A table of Debye temperature, Young's modulus and volume per atom for crystals of three elements

Each row is one of 16 crystals of three elements, with its Debye temperature, Young's modulus and volume per atom as calculated with PET-OMat-S in UPET 0.3.1.

| crystal | structure | elastic Debye temperature (K) | Young's modulus (GPa) | volume per atom (Å³) |
|---|---|---|---|---|
| B4PN3 | P-43m | 1468.9 | 578 | 7.379 |
| ThFeB4 | Cmmm | 649.4 | 393 | 10.399 |
| Co2Ni3Cu2 | Cm | 443.4 | 208 | 11.068 |
| Al2NiRh | P4/mmm | 461.9 | 193 | 12.814 |
| Ta6CN2 | C2/m | 363.1 | 272 | 13.655 |
| GdCo2Ni3 | Cmmm | 363.6 | 162 | 13.764 |
| VNiAg | Imm2 | 329.4 | 131 | 13.783 |
| NiCu4Ag3 | Pmm2 | 254.1 | 87 | 13.890 |
| ZrWO5 | Pm | 424.8 | 144 | 14.388 |
| TiTaCu2 | Pmmm | 271.9 | 109 | 14.687 |
| W2SiGe | Pmmm | 288.0 | 158 | 15.262 |
| NbAl3Mo4 | P4/mmm | 404.0 | 178 | 15.911 |
| HfPtGe | half-Heusler | 264.1 | 152 | 19.608 |
| Ga3InS6 | R3 | 278.3 | 60 | 19.785 |
| Ba3SrO4 | Pm-3m | 314.6 | 97 | 21.144 |
| MgHgTe2 | I-42d | 150.6 | 33 | 35.628 |

Of all the crystals here, MgHgTe2 gives the largest volume per atom, 35.628 Å³, and B4PN3 the smallest volume per atom, 7.379 Å³. Broadly, crystals with a higher Young's modulus have a smaller volume per atom, though not every pair follows this. Not every pair fits. With 178 GPa, NbAl3Mo4 has a higher Young's modulus than VNiAg (131 GPa), and still its volume per atom of 15.911 Å³ is larger than that of VNiAg, 13.783 Å³.